Here we look at 7 crystals of three elements. For each one, the Young's modulus, Debye temperature, Poisson's ratio and band gap were calculated with LDA, using CP2K 2026.2.

```
crystal	structure	Young's modulus (GPa)	elastic Debye temperature (K)	Poisson's ratio	band gap (eV)
Si3SnC2	P321	248.3	653	0.21	1.0
Cr3InN	Pm-3m	340.6	589	0.29	0.0
Ca4Te3Se	Pm-3m	76.1	283	0.23	1.4
Cd3PbS4	Pm-3m	95.4	283	0.30	0.0
Cd2AsP3	C2	71.9	282	0.28	0.6
Pb2TeS	R-3m	83.0	215	0.25	0.3
In4SeS3	Pm-3m	48.1	205	0.38	0.0
```

Broadly speaking, where the band gap is larger, the Poisson's ratio is lower. Compare Ca4Te3Se with Si3SnC2. Although Ca4Te3Se has the larger band gap of the two (1.4 eV and 1.0 eV), its Poisson's ratio of 0.23 is higher than the 0.21 of Si3SnC2. Averaged over the 3 crystals that contain sulfur, the band gap is 0.1 eV, compared with 0.8 eV for the remaining crystals.